## Volume per atom and density for a set of crystals of space group I4/mmm

Listed below are 11 crystals of space group I4/mmm with their volume per atom and density. These are calculated values, obtained with LDA in CP2K 2026.2.

```
crystal,volume per atom (Å³),density (g/cm³)
Ca,40.11,1.659
Ca2As,25.52,3.363
Ca2Sb,29.65,3.770
Ca2ZnN2,15.24,3.781
KAgO,20.39,4.425
Ge,23.13,5.214
Rb2HgF4,19.44,5.462
Sc3InN4,11.27,5.628
BSb,15.19,7.248
CuO,8.93,7.398
In2AgSn2,23.40,8.160
```

In the table, In2AgSn2 has the highest density and Ca the lowest density, with values of 8.160 g/cm³ and 1.659 g/cm³ respectively. The density and the volume per atom tend to move in opposite directions: crystals with a higher density mostly show a smaller volume per atom. An exception can be seen in In2AgSn2, whose density (8.160 g/cm³) is higher than that of Ca2ZnN2 (3.781 g/cm³), while its volume per atom (23.40 Å³) is larger than that of Ca2ZnN2 (15.24 Å³). In2AgSn2 is denser than Ca2ZnN2 even though it has the larger volume per atom. The reason is that its atoms are heavier on average, 114.99 u against 34.71 u, and density is the mean atomic mass divided by the volume per atom. The density is 3.770 g/cm³ for Ca2Sb and 3.781 g/cm³ for Ca2ZnN2, practically the same. The volume per atom, by contrast, is 29.65 Å³ and 15.24 Å³ respectively.